### Electron affinity, band gap and ionisation energy of films with (110) faces: calculated values

Calculations with LDA in GPAW were made for 11 films with (110) faces, and the electron affinity, band gap and ionisation energy obtained from them are listed below. Before these calculations, the structures had been relaxed with a different method, PBEsol.

| crystal | crystal structure | film | electron affinity (eV) | band gap (eV) | ionisation energy (eV) |
|---|---|---|---|---|---|
| CsTlICl(110) | P4mm | 10.2 Å | 2.48 | 2.624 | 5.105 |
| TiO2(110) | I4_1/amd | 10.7 Å | 4.94 | 2.263 | 7.199 |
| AlSb(110) | zinc blende | 13.1 Å | 4.43 | 0.610 | 5.040 |
| ZnS(110) | zinc blende | 7.6 Å | 3.90 | 2.406 | 6.306 |
| CdS(110) | zinc blende | 10.3 Å | 4.74 | 1.409 | 6.144 |
| Pb2SeS(110) | P2/m | 11.0 Å | 4.22 | 0.626 | 4.846 |
| GaSb(110) | – | 9 Å, Sb at the surface | 4.27 | 0.465 | 4.735 |
| SiC(110) | zinc blende | 4.6 Å, H-capped | 2.84 | 2.571 | 5.407 |
| Be5Sn5As4P6(110) | – | 10 Å, As at the surface | 4.79 | 0.202 | 4.995 |
| CuInS2(110) | I-42d | 7.8 Å | 4.52 | 0.699 | 5.219 |
| GaCuSe2(110) | I-42d | 5.9 Å | 4.71 | 0.649 | 5.356 |

The ionisation energy and the band gap went largely together: a higher ionisation energy usually came with a larger band gap. An exception was found in CdS(110) and CsTlICl(110). Although the ionisation energy was higher for CdS(110) (6.144 eV) than for CsTlICl(110) (5.105 eV), the band gap of CdS(110) was smaller: 1.409 eV against 2.624 eV. The highest ionisation energy in the table was that of TiO2(110), 7.199 eV, and the lowest was that of GaSb(110), 4.735 eV.